A data brief on films that contain indium: electron affinity and minimum direct gap

The table below gives the electron affinity and minimum direct gap of 11 films that contain indium, calculated with PBE+D3(BJ) in VASP. Before these calculations, all structures were relaxed with PBE.

| crystal | crystal structure | film | electron affinity (eV) | minimum direct gap (eV) |
|---|---|---|---|---|
| Al2InAsP2(010) | – | 12 Å, As at the surface | 4.3 | 1.7 |
| Al2Ga2InAs5(010) | Cm | 4.1 Å | 3.6 | 1.7 |
| Al4InAs2P3(010) | Cm | 8.0 Å | 4.1 | 1.5 |
| AlInSbP(11-20) | P3m1 | 8.5 Å | 3.9 | 1.3 |
| ZnIn2Se4(101) | I-42m | 10.5 Å | 4.7 | 1.0 |
| AlIn2SbAs2(11-20) | P3m1 | 8.7 Å | 3.9 | 1.0 |
| In2AsP(11-20) | P3m1 | 10.7 Å | 4.2 | 1.0 |
| GaInAs2(11-20) | R3m | 8.4 Å | 4.0 | 0.9 |
| AlInO3(001) | C2/m | 11.7 Å | 5.4 | 0.9 |
| InAs(110) | zinc blende | 8.7 Å | 4.1 | 0.8 |
| Ga2InBiAs2(11-20) | P3m1 | 8.6 Å | 4.0 | 0.5 |

Taking only the 6 crystals that contain aluminium, the minimum direct gap averages 1.4 eV. The remaining crystals average 0.8 eV. Knowing the electron affinity of a crystal here says little about its minimum direct gap.